**Table of work function and surface energy for films that contain tin**

For 10 films that contain tin, the work function and surface energy were calculated with PBE, using GPAW 26.7.0. The table collects the results.

```
crystal,crystal structure,film,work function (eV),surface energy (J/m²)
Ga3Sn(010),Cm,10.5 Å,4.00,0.284
SnSb(100),P4/mmm,18.6 Å,4.21,0.400
Sn2SeS(11-20),R-3m,6.3 Å,4.17,0.453
Li2MgGe2Sn(11-20),R3m,6.8 Å,4.12,0.569
AuPdSn2(10-10),P-3m1,14.6 Å,4.24,0.700
Si3Ge3Sn2C2(010),Cm,7.5 Å,4.45,0.732
LiAuSn(10-10),P6_3/mmc,16.4 Å,4.57,0.895
NiCu2Sn(100),Ama2,6.5 Å,4.55,1.007
PdSn(100),Pnma,12.3 Å,4.33,1.132
SiSnC2(10-10),P6_3mc,14.5 Å,4.99,1.593
```

The surface energy and the work function tend to rise together: a higher surface energy usually comes with a larger work function. The tendency does not hold for Li2MgGe2Sn(11-20) and SnSb(100). The surface energy of Li2MgGe2Sn(11-20) is higher (0.569 J/m² against 0.400 J/m²), but its work function is smaller (4.12 eV against 4.21 eV). Of all entries, SiSnC2(10-10) shows the highest surface energy and Ga3Sn(010) the lowest surface energy.